**Table of density of states near the Fermi level, volume per atom and density across crystals that contain hafnium**

For 16 crystals that contain hafnium we calculated the density of states near the Fermi level, volume per atom and density with PBEsol, using the unnamed code. The results are collected in the table below. Do not count the mean atomic mass among the computed results. It is fixed by the formula.

| crystal | mean atomic mass (u) | DOS within 0.2 eV of the Fermi level (states/eV per atom) | volume per atom (Å³) | density (g/cm³) |
|---|---|---|---|---|
| HfMoC (R3m) | 95 | 0.639 | 13.89 | 11.4 |
| HfVSi2 (P2_1/m) | 71 | 0.595 | 14.88 | 8.0 |
| HfTiPC (P3m1) | 67 | 0.586 | 13.62 | 8.2 |
| Hf2Ag (I4/mmm) | 155 | 0.418 | 19.92 | 12.9 |
| ZrHfTi2N4 (Cmmm) | 53 | 0.402 | 10.59 | 8.3 |
| HfWGeC (R3m) | 112 | 0.382 | 14.34 | 12.9 |
| HfTi2NbN4 (C2/m) | 53 | 0.378 | 10.16 | 8.6 |
| HfPtGe2 (Pmn2_1) | 130 | 0.366 | 17.54 | 12.3 |
| HfWC (P3m1) | 125 | 0.363 | 13.78 | 15.0 |
| HfInCu2 (Heusler) | 105 | 0.323 | 15.73 | 11.1 |
| Hf3NbN4 (Pmmm) | 86 | 0.315 | 11.19 | 12.7 |
| HfNbGe4 (F222) | 94 | 0.308 | 16.53 | 9.4 |
| Hf3Nb2C5 (R-3m) | 78 | 0.291 | 11.70 | 11.1 |
| Hf5C2N3 (R-3m) | 96 | 0.223 | 11.76 | 13.5 |
| Sr2HfTaO6 (P4/mmm) | 63 | 0.220 | 13.39 | 7.8 |
| Hf3TaC4 (Pm-3m) | 96 | 0.194 | 11.84 | 13.4 |

The highest density in the table belongs to HfWC, and the lowest density belongs to Sr2HfTaO6. Sorting by density and by mean atomic mass gives broadly similar orders, since crystals with a higher density tend to have a higher mean atomic mass. When Hf5C2N3 and HfPtGe2 are compared, the tendency is reversed: Hf5C2N3 has the higher density, 13.5 g/cm³ against 12.3 g/cm³, yet its mean atomic mass is lower, 96 u against 130 u. Although the atoms of HfPtGe2 are heavier than those of Hf5C2N3, HfPtGe2 has the lower density. Its volume per atom is 17.54 Å³, compared with 11.76 Å³ for Hf5C2N3, and since density is mean atomic mass over volume per atom, this difference in volume decides the comparison. Group the rows into the 3 crystals that contain titanium and the rest. The first group has a mean density of 8.4 g/cm³, the second a mean of 11.7 g/cm³. Compare Hf2Ag (density 12.9 g/cm³) with Hf3NbN4 (density 12.7 g/cm³). The density is nearly the same, yet the mean atomic mass is 155 u in one case and 86 u in the other.

Calculations of this kind do not tell us whether all of these crystals can be made, and some of them exist only on paper.